The values in the table are the formation energy and mean nearest-neighbour distance of 9 crystals that contain tantalum, each calculated with LDA in GPAW.

```
crystal	structure	formation energy (eV/atom)	mean nearest-neighbour distance (Å)
LaTaO4	P-4m2	-3.282	2.14
LiTaO3	Cmcm	-2.816	1.88
LaTaSn2O6	Fm-3m	-2.305	2.20
TaVN2	P4/mmm	-1.343	2.10
TaP	WC type	-1.043	2.50
TaNbWP3	P3m1	-0.904	2.47
Ta2NbC3	P-3m1	-0.687	2.20
TiTaRh6	Fm-3m	-0.640	2.69
TaSiGe	Fdd2	-0.376	2.56
```

The formation energy and the mean nearest-neighbour distance tended to go up together in this table. A counterexample came from Ta2NbC3 and TaP: with −0.687 eV/atom the formation energy of Ta2NbC3 was higher than the −1.043 eV/atom of TaP, but its mean nearest-neighbour distance of 2.20 Å was smaller than 2.50 Å. The mean nearest-neighbour distance ranged from 1.88 Å for LiTaO3 to 2.69 Å for TiTaRh6.